All values below are calculated results, not measurements: density of states near the Fermi level, degree of spin polarisation near the Fermi level and volume per atom of 12 crystals that contain cadmium, obtained with PBEsol using VASP 6.6.1.

```
crystal	structure	DOS within 0.2 eV of the Fermi level (states/eV per atom)	degree of spin polarisation (%)	volume per atom (Å³)
SmCd	CsCl type	4.360	87.2	27.71
PrTl2Cd	Heusler	2.193	77.5	25.46
ErYCdAg	F-43m	1.776	64.8	24.04
PrCdHg2	Heusler	2.419	85.0	23.34
CrCdS2	R3m	0.520	100.0	22.17
MnCdFePb	P4mm	0.877	61.5	17.39
MnAlCdCu	P4mm	0.415	7.0	14.26
MnZnCd2O4	P3m1	0.088	58.2	14.24
Mg2CdCuO4	Pm	0.375	91.5	12.72
MgCdCu2O4	R3m	0.702	13.5	12.41
CdCuSn2O6	R3	0.343	99.8	12.09
MnCdO3	I4/mcm	0.078	98.4	10.14
```

Degree of spin polarisation near the Fermi level ranges from 7.0 % for MnAlCdCu to 100.0 % for CrCdS2. Density of states near the Fermi level and degree of spin polarisation near the Fermi level show no clear relation in this table.